The table below lists the work function and density of states near the Fermi level of 9 films with (10-10) faces, all calculated with r2SCAN in VASP. All calculations start from structures relaxed with PBEsol.

| crystal | crystal structure | film | work function (eV) | DOS within 0.2 eV of the Fermi level (states/eV per atom) |
|---|---|---|---|---|
| MgPdO2(10-10) | R-3m | 3.5 Å | 4.9 | 0.7 |
| Sr5Mg(10-10) | R32 | 4.0 Å | 2.6 | 1.4 |
| MnPdGe(10-10) | P-62m | 16.3 Å | 4.5 | 0.4 |
| Ti3Be2Ga(10-10) | P-3m1 | 3.7 Å | 3.6 | 1.1 |
| LiC6(10-10) | P6/mmm | 14.9 Å | 5.7 | 0.2 |
| ZrHf2CN2(10-10) | P-3m1 | 5.6 Å | 3.9 | 0.4 |
| Hf(10-10) | hcp | 13.7 Å | 3.9 | 1.1 |
| Al5Mo(10-10) | P6_322 | 8.5 Å | 4.1 | 0.5 |
| CuAuSb2(10-10) | P-3m1 | 7.4 Å | 4.4 | 0.3 |

Among the crystals listed, LiC6(10-10) has the largest work function, at 5.7 eV, while Sr5Mg(10-10) has the smallest, at 2.6 eV. The densities of states near the Fermi level and work functions broadly run against each other: where the density of states near the Fermi level is higher, the work function is mostly smaller. A case that does not fit is the comparison of MgPdO2(10-10) (density of states near the Fermi level 0.7 states/eV per atom, work function 4.9 eV) with ZrHf2CN2(10-10) (density of states near the Fermi level 0.4 states/eV per atom, work function 3.9 eV), where the higher density of states near the Fermi level is accompanied by a larger work function.